The table below lists the volume per atom, longitudinal speed of sound and shear modulus of 17 crystals of space group P2, all calculated with MACE-MPA-0 in MACE 0.3.16.

```
crystal,volume per atom (Å³),longitudinal speed of sound (km/s),shear modulus (GPa)
SiSnS4,25.9,3.2,6.50
LaYNb2O8,13.4,6.1,55.18
Li2ZnSi2O6,13.0,7.3,38.83
ZrHfCoNi3Si4,13.7,6.1,84.28
Dy2TaNbO8,12.6,5.4,64.36
ZrTiMoSi6,14.7,8.2,114.51
LaScTa2O8,13.2,5.2,42.47
HfTaVSi6,14.5,6.9,122.53
CaHfTa2O8,12.7,5.3,55.23
Si2GeSn3O12,15.0,3.7,19.49
Hf2TiNbO8,13.5,5.6,38.02
ZrHfSn2O8,12.5,5.9,69.69
TiTaVSi6,13.8,8.0,138.24
MgZrTa2O8,12.0,5.9,65.27
ZrTaVSi6,14.5,7.5,122.60
HfTaNbSi6,15.1,7.0,122.92
ZrTaSi4,15.3,7.0,112.55
```

The shear modulus spans a range from 6.50 GPa for SiSnS4 to 138.24 GPa for TiTaVSi6. There is a general tendency for the longitudinal speed of sound to be higher where the shear modulus is higher. One exception is ZrHfSn2O8: its shear modulus of 69.69 GPa is higher than that of Li2ZnSi2O6 (38.83 GPa), but its longitudinal speed of sound, 5.9 km/s, is lower than the 7.3 km/s of Li2ZnSi2O6. A useful split is between the 3 crystals that contain vanadium and the others. The mean shear modulus is 127.79 GPa for the former and 63.52 GPa for the latter.